For 16 films that contain aluminium, the electron affinity, ionisation energy and minimum direct gap listed here come from calculations with PBEsol, carried out in GPAW. Before these calculations, the crystal structures had been relaxed with a different method, PBE.

```
crystal,crystal structure,film,electron affinity (eV),ionisation energy (eV),minimum direct gap (eV)
AlInP2(11-20),R3m,6.1 Å,4.87,5.47,0.6
AlGaInP3(11-20),P3m1,6.0 Å,4.84,5.47,0.7
AlGaCu2O4(11-20),P-3m1,5.9 Å,3.96,4.91,1.0
Al5Sb2As3(110),–,"10 Å, Sb at the surface",4.55,4.77,1.0
InAlN2(11-20),–,"7 Å, Al at the surface",4.47,5.53,1.1
AlGaSbP(11-20),R3m,8.3 Å,4.14,5.06,1.1
Al3SbAs2(11-20),P3m1,8.3 Å,4.25,5.14,1.2
AlAs(110),–,"10 Å, As at the surface",4.61,5.36,1.3
Al2Ga2AsN3(010),Cm,6.8 Å,3.86,5.20,1.3
Al2AsP(010),Cm,17.9 Å,4.53,5.51,1.4
Al5GaAs6(10-10),P31m,18.2 Å,3.99,5.24,1.5
GaAlP2(11-20),R3m,7.8 Å,4.32,5.61,1.7
AlGaIn2P4(11-20),P3m1,8.1 Å,3.74,5.50,1.8
AlBiO3(11-20),R3c,10.8 Å,3.42,5.71,2.4
Al2O3(11-20),R3m,10.6 Å,3.49,6.75,3.4
AlAuC2N4(010),C2/m,6.3 Å,2.50,5.93,3.6
```

In most cases, the crystals with the higher ionisation energy are also the ones with the larger minimum direct gap. The trend does not always hold. InAlN2(11-20) has a higher ionisation energy than Al5GaAs6(10-10) (5.53 eV against 5.24 eV), yet its minimum direct gap is smaller: 1.1 eV compared with 1.5 eV.

Likewise, the ionisation energy of AlInP2(11-20) is higher than that of AlGaSbP(11-20), 5.47 eV against 5.06 eV, and still its minimum direct gap is smaller, with 0.6 eV for AlInP2(11-20) compared with 1.1 eV for AlGaSbP(11-20). Taken as a group, the 3 crystals that contain antimony reach an average ionisation energy of 4.99 eV, whereas the rest average 5.55 eV.